Results for single layers: electron affinity, band gap, mean nearest-neighbour distance and ionisation energy

Calculations with rSCAN in VASP 6.6.1 were carried out for 12 single layers, and the resulting electron affinity, band gap, mean nearest-neighbour distance and ionisation energy are collected below.

```
crystal    electron affinity (eV)  band gap (eV)  mean nearest-neighbour distance (Å)  ionisation energy (eV)
AlB3N4                       1.27           4.59                                 1.49                    5.86
Al3BN4                       2.17           3.47                                 1.61                    5.64
AlP                          2.83           2.77                                 2.26                    5.60
GaS                          3.70           2.79                                 2.33                    6.49
GaSe                         3.70           2.38                                 2.46                    6.08
GaTe                         3.78           1.76                                 2.55                    5.55
SnSeS                        5.35           1.20                                 2.62                    6.55
InSe                         4.36           1.90                                 2.65                    6.26
SnSe2                        5.30           1.12                                 2.72                    6.42
SnPbBr4                      4.22           2.52                                 3.01                    6.74
SnPbI2Br2                    4.14           2.29                                 3.08                    6.44
SnI2                         3.89           2.30                                 3.21                    6.20
```

The band gap and the electron affinity tend to move in opposite directions, a larger band gap usually being accompanied by a smaller electron affinity. The tendency does not hold for SnPbBr4 compared with GaTe. With band gap values of 2.52 eV and 1.76 eV, their electron affinities are 4.22 eV and 3.78 eV, so the electron affinity of SnPbBr4 is larger. The 3 crystals that contain aluminium have a mean electron affinity of 2.09 eV, the others one of 4.27 eV. The largest electron affinity in the table is found for SnSeS (5.35 eV), the smallest for AlB3N4 (1.27 eV).